### Table of minimum direct gap and ionisation energy for films with (001) faces

Below are 15 films with (001) faces with their minimum direct gap and ionisation energy. The values come from calculations with HSE06, run in VASP 6.6.1. The geometries used here were relaxed with another method, LDA.

```
crystal,crystal structure,film,minimum direct gap (eV),ionisation energy (eV)
Sc2AlN3(001),Cmcm,8.7 Å,1.804,4.13
PbS(001),rock salt,5.9 Å,2.169,4.64
Sn2Pb3S5(001),–,"15 Å, Sn at the surface",0.947,4.66
Ba2SnO4(001),–,"13 Å, Ba at the surface",3.780,4.76
Cd2Pb3S5(001),–,"15 Å, Cd at the surface",1.214,4.96
CdS(001),rock salt,16.2 Å,2.482,5.58
BaSrSnO4(001),–,"13 Å, Sr at the surface",4.235,5.61
BaSnPbO4(001),–,"13 Å, Pb at the surface",3.992,5.92
MgO(001),–,"8 Å, O at the surface",4.960,6.30
RbF(001),–,"11 Å, Rb at the surface",6.472,7.17
RbKF2(001),–,"11 Å, K at the surface",6.814,7.63
RbAgF2(001),–,"11 Å, Ag at the surface",4.510,7.70
TiO2(001),P4_2/mnm,5.8 Å,4.356,7.78
AgTcO4(001),I4_1/a,11.1 Å,2.315,7.79
SiO2(001),P4_12_12,5.2 Å,5.087,8.99
```

The ionisation energy and the minimum direct gap tend to rise together. A higher ionisation energy mostly goes with a larger minimum direct gap. AgTcO4(001) is an exception. Its ionisation energy is higher than that of MgO(001) (7.79 eV against 6.30 eV). But its minimum direct gap is smaller: 2.315 eV against 4.960 eV. The trend likewise fails for TiO2(001) and RbF(001). With 7.78 eV, TiO2(001) has a higher ionisation energy than RbF(001) at 7.17 eV. But TiO2(001) has a smaller minimum direct gap: 4.356 eV against 6.472 eV.